For 12 crystals of space group Amm2, the table gives the minimum optical phonon frequency, formation energy, density and maximum zone-centre phonon frequency without LO shift as calculated in MACE 0.3.16 at the MACE-MPA-0 level.

```json
[
  {"crystal": "Zr3GeO8", "min. optical phonon at Γ (cm⁻¹)": -40.4, "formation energy (eV/atom)": -2.963, "density (g/cm³)": 5.7, "max. phonon at Γ, no LO shift (cm⁻¹)": 741.7},
  {"crystal": "NaLaHf2Se6", "min. optical phonon at Γ (cm⁻¹)": -45.1, "formation energy (eV/atom)": -1.312, "density (g/cm³)": 5.8, "max. phonon at Γ, no LO shift (cm⁻¹)": 239.0},
  {"crystal": "Hf3NbN2", "min. optical phonon at Γ (cm⁻¹)": 22.1, "formation energy (eV/atom)": -1.205, "density (g/cm³)": 12.0, "max. phonon at Γ, no LO shift (cm⁻¹)": 532.1},
  {"crystal": "CaZn3S4", "min. optical phonon at Γ (cm⁻¹)": 23.1, "formation energy (eV/atom)": -0.991, "density (g/cm³)": 3.2, "max. phonon at Γ, no LO shift (cm⁻¹)": 331.7},
  {"crystal": "Ti3CoPd2Ge3", "min. optical phonon at Γ (cm⁻¹)": 79.8, "formation energy (eV/atom)": -0.659, "density (g/cm³)": 7.7, "max. phonon at Γ, no LO shift (cm⁻¹)": 263.9},
  {"crystal": "HfTiSi4", "min. optical phonon at Γ (cm⁻¹)": 131.2, "formation energy (eV/atom)": -0.572, "density (g/cm³)": 6.2, "max. phonon at Γ, no LO shift (cm⁻¹)": 408.3},
  {"crystal": "Ni2PdPt3Si3", "min. optical phonon at Γ (cm⁻¹)": 26.1, "formation energy (eV/atom)": -0.561, "density (g/cm³)": 11.9, "max. phonon at Γ, no LO shift (cm⁻¹)": 411.7},
  {"crystal": "Al4SbAs3", "min. optical phonon at Γ (cm⁻¹)": 61.2, "formation energy (eV/atom)": -0.382, "density (g/cm³)": 3.8, "max. phonon at Γ, no LO shift (cm⁻¹)": 334.6},
  {"crystal": "CsCN", "min. optical phonon at Γ (cm⁻¹)": 76.2, "formation energy (eV/atom)": -0.355, "density (g/cm³)": 3.3, "max. phonon at Γ, no LO shift (cm⁻¹)": 2127.9},
  {"crystal": "MnFeNi5Pd", "min. optical phonon at Γ (cm⁻¹)": 131.9, "formation energy (eV/atom)": -0.096, "density (g/cm³)": 8.9, "max. phonon at Γ, no LO shift (cm⁻¹)": 266.9},
  {"crystal": "Fe3CoNiPd", "min. optical phonon at Γ (cm⁻¹)": 128.5, "formation energy (eV/atom)": 0.004, "density (g/cm³)": 8.8, "max. phonon at Γ, no LO shift (cm⁻¹)": 221.2},
  {"crystal": "CoAuB2", "min. optical phonon at Γ (cm⁻¹)": -32.9, "formation energy (eV/atom)": 0.272, "density (g/cm³)": 11.4, "max. phonon at Γ, no LO shift (cm⁻¹)": 698.2}
]
```

The density is highest for Hf3NbN2, at 12.0 g/cm³, and lowest for CaZn3S4, at 3.2 g/cm³. The formation energy does not follow the density in any clear way here. With a density of 5.7 g/cm³ for Zr3GeO8 and 5.8 g/cm³ for NaLaHf2Se6, the two are close, yet their formation energies differ: -2.963 eV/atom against -1.312 eV/atom. The mean density is 9.9 g/cm³ among the 3 crystals that contain nickel and 6.6 g/cm³ among the rest. Read a negative phonon frequency in this table as an imaginary one. An imaginary frequency means that this form of the structure is not stable. Calculations of this kind do not show whether all of these crystals can be made. Some of them exist only on paper.